Below are 6 crystals of space group Pnc2 with their minimum direct gap, mean nearest-neighbour distance, density and lattice parameter c. We computed them with PBEsol, using the unnamed plane-wave code.

```
crystal,minimum direct gap (eV),mean nearest-neighbour distance (Å),density (g/cm³),c (Å)
ZrHfO4,4.457,2.04,7.560,5.70
LuTaO4,3.701,1.96,9.420,5.70
ScTaO4,3.606,1.95,6.950,5.66
ZrTiO4,3.178,1.91,5.012,5.59
TaAlO4,3.888,1.89,7.454,5.46
NbAlO4,3.348,1.88,5.056,5.44
```

In most cases, the crystal with the higher density also has the larger minimum direct gap. Compare LuTaO4 and ZrHfO4. LuTaO4 has a higher density (9.420 g/cm³, against 7.560 g/cm³ for ZrHfO4), but a smaller minimum direct gap (3.701 eV, against 4.457 eV). In density, ZrTiO4 sits at the bottom with 5.012 g/cm³. LuTaO4 sits at the top with 9.420 g/cm³.